# Calculated electron affinity and ionisation energy of films that contain aluminium

For 17 films that contain aluminium, the electron affinity and ionisation energy were calculated with PBEsol using GPAW and are given below.

```
crystal          crystal structure    film  electron affinity (eV)  ionisation energy (eV)
Al2S3(10-10)                  R-3c   3.5 Å                   3.423                   6.314
AlInSbN(11-20)                P3m1   3.9 Å                   3.658                   5.154
AlAgSeS(010)                    Cc   4.1 Å                   3.604                   6.133
Al5As2P3(100)                 Imm2   3.9 Å                   3.815                   5.897
Al5As4P(100)                  Imm2   8.0 Å                   4.324                   5.468
AlGa2As3(010)               Cmc2_1   3.5 Å                   3.491                   5.429
Al3Sb2P(100)                  Imm2   4.2 Å                   3.828                   5.413
AlGa4As5(100)                  I-4   9.0 Å                   4.084                   4.879
InAlSb2(11-20)                 R3m   4.5 Å                   3.777                   5.004
AlBSbN(11-20)                 P3m1   6.8 Å                   4.073                   4.442
Al6Sb3As2P(010)                 Cm  18.7 Å                   4.430                   4.847
Na3AlP2(001)                  Ibam   4.5 Å                   2.142                   2.893
AlGaIn2As4(010)                 Cm  10.4 Å                   4.259                   5.021
AlBN2(11-20)                  P3m1   5.7 Å                   2.772                   5.134
Al2InP3(010)                  Imm2  11.9 Å                   4.506                   5.539
AlCuS2(110)                  I-42d   3.7 Å                   3.349                   5.927
Al2InSbAs2(100)               Imm2   4.2 Å                   3.767                   5.174
```

Within this set, knowing the ionisation energy of a crystal says little about its electron affinity. A similar ionisation energy does not imply a similar electron affinity: AlBN2(11-20) and Al2InSbAs2(100) have 5.134 eV and 5.174 eV in the first, but 2.772 eV and 3.767 eV in the second. In this set, Na3AlP2(001) has the smallest electron affinity, 2.142 eV, and Al2InP3(010) the largest, 4.506 eV.